## The elastic constant C13, lattice parameter c and density of crystals of space group P4/mmm

Calculations with PBE+D3(BJ) in the unnamed code supplied the elastic constant C13, lattice parameter c and density of the 7 crystals of space group P4/mmm shown in the table.

```
crystal    C13 (GPa)  c (Å)  density (g/cm³)
CuBr2             −1   3.87              4.2
CuCl2             −2   3.73              3.0
Sr2ZrHfO6         73   4.14              6.3
CuI2              −1   4.17              4.7
Ba2ZrHfO6         79   4.19              7.2
ScAgO2            26   3.45              5.5
GaAgO2            52   3.58              6.7
```

In most pairs of crystals, the one whose elastic constant C13 is higher also has the higher density. One departure from the trend concerns Sr2ZrHfO6 and GaAgO2. The elastic constant C13 is 73 GPa for Sr2ZrHfO6 and 52 GPa for GaAgO2, while the density is 6.3 g/cm³ and 6.7 g/cm³ respectively, so the density of Sr2ZrHfO6 is lower. Of the entries, 4 contain oxygen. Their elastic constant C13 averages 58 GPa, against −1 GPa for the others. Ba2ZrHfO6 shows the highest elastic constant C13 in the table (79 GPa), while CuCl2 shows the lowest elastic constant C13 (−2 GPa).